The maximum atomic spin moment and maximum gap near the Fermi level of point defects in crystals that contain hafnium

Calculations with r2SCAN in VASP give the maximum atomic spin moment and maximum gap near the Fermi level of 6 point defects in crystals that contain hafnium, collected in the table. The crystal structures were relaxed beforehand with PBE.

```
crystal    crystal structure                                      defect  max. spin moment of an atom (μB)  max. gap near the Fermi level (eV)
Hf2SiGeO8                I-4  Hf vacancy (site 1 of 2), cell of 23 atoms                             0.646                                3.45
ZrHfGe2O8                I-4  Ge vacancy (site 2 of 2), cell of 23 atoms                             0.668                                3.14
HfO2                  P2_1/c                                     6.25% N                             0.495                                3.10
Zr2HfSiO8               Cmm2  Zr vacancy (site 2 of 2), cell of 23 atoms                             0.697                                2.15
Li6Hf2O7                C2/c                   V-doped, cell of 30 atoms                             0.971                                1.35
Hf3Si3N8                  R3  N vacancy (next to 3 Si), cell of 27 atoms                             0.085                                1.27
```

The Hf vacancy in Hf2SiGeO8 has the largest maximum gap near the Fermi level in the table at 3.45 eV, while the N vacancy in Hf3Si3N8 has the smallest at 1.27 eV. The maximum atomic spin moment varies without a discernible dependence on the maximum gap near the Fermi level.